### Crystals of space group I-4: band gap and volume per atom

The table lists band gap and volume per atom for 8 crystals of space group I-4, calculated with PBEsol in Quantum ESPRESSO.

\begin{tabular}{lrr}
\hline
crystal & band gap (eV) & volume per atom (Å³) \\
\hline
AlGaInBiSb4 & 0.00 & 33.5 \\
CdCu2GeTe4 & 0.00 & 28.2 \\
LiLaW2S8 & 0.86 & 23.1 \\
GaInCu2S4 & 0.40 & 19.4 \\
VBO4 & 2.94 & 14.9 \\
LiGePO4 & 3.00 & 13.5 \\
SrCaAu4O8 & 1.64 & 13.4 \\
Zn4SiGeO8 & 2.32 & 11.7 \\
\hline
\end{tabular}

Volume per atom and band gap tend to move in opposite directions here. Crystals with a larger volume per atom mostly show a smaller band gap. Compared with SrCaAu4O8, VBO4 has a larger volume per atom (14.9 Å³ against 13.4 Å³) but a larger band gap (2.94 eV against 1.64 eV), contrary to the tendency.